Films with (11-20) faces that contain chlorine: ionisation energy, band gap and electron affinity

This exercise uses 8 films with (11-20) faces that contain chlorine. Their ionisation energy, band gap and electron affinity come from calculations with HSE06 in VASP 6.6.1. The atomic positions and cells had already been relaxed with PBEsol.

| crystal | crystal structure | film | ionisation energy (eV) | band gap (eV) | electron affinity (eV) |
|---|---|---|---|---|---|
| Li2BrCl(11-20) | P3m1 | 4.0 Å | 8.366 | 6.688 | 1.7 |
| LiAgCl2(11-20) | R3m | 6.0 Å | 7.440 | 4.364 | 3.1 |
| LiCuBrCl(11-20) | P3m1 | 7.8 Å | 6.509 | 4.117 | 2.4 |
| Tl2BrCl(11-20) | R-3m | 9.1 Å | 6.004 | 3.735 | 2.3 |
| CuCl(11-20) | wurtzite | 3.7 Å | 5.960 | 3.324 | 2.6 |
| Mg2AsCl(11-20) | R3m | 4.4 Å | 5.802 | 2.382 | 3.4 |
| Cd2PCl(11-20) | P3m1 | 8.6 Å | 5.728 | 1.702 | 4.0 |
| Cd2AsCl(11-20) | P3m1 | 6.6 Å | 5.647 | 1.738 | 3.9 |

The electron affinity ranges from 1.7 eV for Li2BrCl(11-20) to 4.0 eV for Cd2PCl(11-20). As a rule, the electron affinity is smaller in the crystals whose band gap is larger. The rule is not strict. Not every pair follows the trend. Take LiAgCl2(11-20) and Tl2BrCl(11-20), with a band gap of 4.364 eV and 3.735 eV. The electron affinity values are 3.1 eV and 2.3 eV. So the electron affinity of LiAgCl2(11-20) is larger, against the trend. The mean electron affinity is 2.1 eV for the 3 crystals that contain bromine. For the others it is 3.4 eV.